Calculated with PET-OMat-S in UPET, the minimum optical phonon frequency and transverse speed of sound of 11 crystals that contain ruthenium are collected in the table below.

```
crystal              min. optical phonon at Γ (cm⁻¹)  transverse speed of sound (km/s)
Ni3Ru2Si10 (I4/mmm)                             70.3                             2.637
VIr2RuO8 (Cmm2)                                169.4                             3.428
TiTaCuRu (P4mm)                                117.1                             2.548
Ni2PtRu (R-3m)                                  66.4                             2.810
Nb3Al7Ru2 (Fmmm)                                55.3                             2.558
TiTaRhRu (P4mm)                                 93.2                             2.461
AlCuRu2 (Heusler)                              137.1                             2.866
CoRu2Si6 (P-3m1)                                94.1                             2.654
TaRuCN (P3m1)                                   35.5                             2.009
Ru3Sn2 (R-3m)                                   57.2                             1.581
NiCuRu2 (Pmmm)                                 106.3                             2.741
```

By and large, transverse speed of sound increases along with minimum optical phonon frequency across these crystals. Against the tendency, TiTaCuRu shows a higher minimum optical phonon frequency than Ni2PtRu (117.1 cm⁻¹ vs. 66.4 cm⁻¹), while its transverse speed of sound is lower (2.548 km/s vs. 2.810 km/s). Transverse speed of sound ranges from 1.581 km/s for Ru3Sn2 up to 3.428 km/s for VIr2RuO8.